### Crystals of four elements: elastic constant C13 and band gap

For 8 crystals of four elements we calculated the elastic constant C13 and band gap with PBE in GPAW. The values are set out in the following table.

```
crystal,structure,C13 (GPa),band gap (eV)
AlGaInSb3,P3m1,23.3,0.0
ZnHgTeS,R3m,29.1,0.0
CsTlICl,P4mm,3.9,2.7
TiGe2SnO6,R3m,59.3,1.4
Ti3Pt3SiGe2,P3m1,101.2,0.9
AlBSbAs,P3m1,27.3,0.6
LiGaAsI,R3m,13.0,0.7
Lu3CuTe2S3,P-62m,24.0,1.5
```

Ti3Pt3SiGe2 shows the highest elastic constant C13 in the table, at 101.2 GPa, whilst CsTlICl shows the lowest, at 3.9 GPa. In this table there is no clear relationship between elastic constant C13 and band gap.